Below you'll find 8 crystals that contain tin with their elastic constant C12 and Young's modulus. These are calculated values. The method was PET-OMat-S, run in UPET 0.3.1.

\begin{tabular}{lrr}
\hline
crystal & C12 (GPa) & Young's modulus (GPa) \\
\hline
CuRh2Sn (Heusler) & 149 & 174 \\
CaSnPbCl6 (P312) & 25 & 29 \\
AlCo3SnS2 (R-3m) & 64 & 168 \\
Li2MnSn (Heusler) & 38 & 50 \\
Ni2AgSn (Heusler) & 130 & 75 \\
SnTe (rock salt) & 7 & 54 \\
SnPb4Se5 (I4/mmm) & 46 & 57 \\
Si2Sn3 (R3m) & 27 & 64 \\
\hline
\end{tabular}

CuRh2Sn comes out with the highest Young's modulus, 174 GPa. At the other end is CaSnPbCl6, with 29 GPa. Crystals with a higher elastic constant C12 mostly have a higher Young's modulus as well. It is a tendency, not a strict rule. CaSnPbCl6 and SnTe go against this. CaSnPbCl6 has the higher elastic constant C12, 25 GPa against 7 GPa. Yet its Young's modulus is lower, 29 GPa against 54 GPa.